Calculated lattice parameter a, Poisson's ratio, elastic constant C12 and shear modulus for crystals of the CsCl type

This entry collects lattice parameter a, Poisson's ratio, elastic constant C12 and shear modulus for 10 crystals of the CsCl type. None of the values is measured: I calculated all of them in UPET with PET-OMat-S.

| crystal | a (Å) | Poisson's ratio | C12 (GPa) | shear modulus (GPa) |
|---|---|---|---|---|
| TiNi | 3.00 | 0.401 | 142 | 33 |
| CdAg | 3.39 | 0.394 | 69 | 16 |
| NbMo | 3.23 | 0.379 | 149 | 56 |
| LuHg | 3.65 | 0.311 | 56 | 30 |
| MnNi | 2.91 | 0.362 | 150 | 49 |
| MnFe | 2.81 | 0.337 | 193 | 81 |
| ZnRh | 3.02 | 0.318 | 138 | 69 |
| YAg | 3.64 | 0.309 | 48 | 28 |
| TiMo | 3.16 | 0.480 | 152 | 7 |
| VFe | 2.88 | 0.379 | 184 | 55 |

I see a general tendency for the lattice parameter a to be smaller in crystals whose elastic constant C12 is higher. The tendency does not hold for NbMo and ZnRh: with 149 GPa the elastic constant C12 of NbMo is higher than the 138 GPa of ZnRh, while the lattice parameter a of NbMo, 3.23 Å, is larger than that of ZnRh, 3.02 Å. TiMo and TiNi depart from the tendency as well. Although TiMo has the higher elastic constant C12 of the two (152 GPa versus 142 GPa), its lattice parameter a (3.16 Å) is larger than that of TiNi (3.00 Å). No crystal here exceeds the lattice parameter a of LuHg, which is 3.65 Å, and none falls below that of MnFe, which is 2.81 Å.